For 14 films with (100) faces, the work function and mean nearest-neighbour distance given here were obtained from calculations with PBE, performed in VASP.

| crystal | crystal structure | film | work function (eV) | mean nearest-neighbour distance (Å) |
|---|---|---|---|---|
| CuAu2Pt3(100) | – | 9 Å, Au at the surface | 5.3 | 2.699 |
| PdPtSi(100) | I-4m2 | 4.1 Å | 5.1 | 2.420 |
| CoMoSi(100) | Pnma | 12.1 Å | 4.8 | 2.352 |
| LiGaNi2P2(100) | – | 8 Å, Ga at the surface | 4.8 | 2.361 |
| Ni3Sb(100) | Pmmn | 6.4 Å | 4.6 | 2.572 |
| YPt2Si2(100) | P4/nmm | 4.2 Å | 4.3 | 2.491 |
| Al4CuPt(100) | I422 | 12.3 Å | 4.3 | 2.531 |
| Al2Cu(100) | – | 13 Å, Cu at the surface | 4.2 | 2.633 |
| AlNi3Ge2(100) | – | 8 Å, Al at the surface | 4.2 | 2.363 |
| CuAgAu2Sn2(100) | Immm | 4.1 Å | 4.1 | 2.708 |
| Mg3Zn5In2(100) | – | 8 Å, In at the surface | 3.9 | 2.778 |
| LaPd2Si2(100) | I4/mmm | 6.5 Å | 3.9 | 2.580 |
| LaY3P4(100) | I4/mmm | 14.4 Å | 3.8 | 2.827 |
| Zr2Au(100) | I4/mmm | 8.3 Å | 3.4 | 2.940 |

- The largest work function in the table belongs to CuAu2Pt3(100), with 5.3 eV. The smallest work function is that of Zr2Au(100), with 3.4 eV.
- In general, the mean nearest-neighbour distance tends to be smaller where the work function is larger.
- One deviation concerns CuAu2Pt3(100) and AlNi3Ge2(100). The work function is larger for CuAu2Pt3(100), at 5.3 eV against 4.2 eV, but the mean nearest-neighbour distance of CuAu2Pt3(100), 2.699 Å, is larger than that of AlNi3Ge2(100), 2.363 Å.
- A comparison of averages gives a mean work function of 4.8 eV for the 4 crystals that contain platinum, against 4.2 eV for all other entries.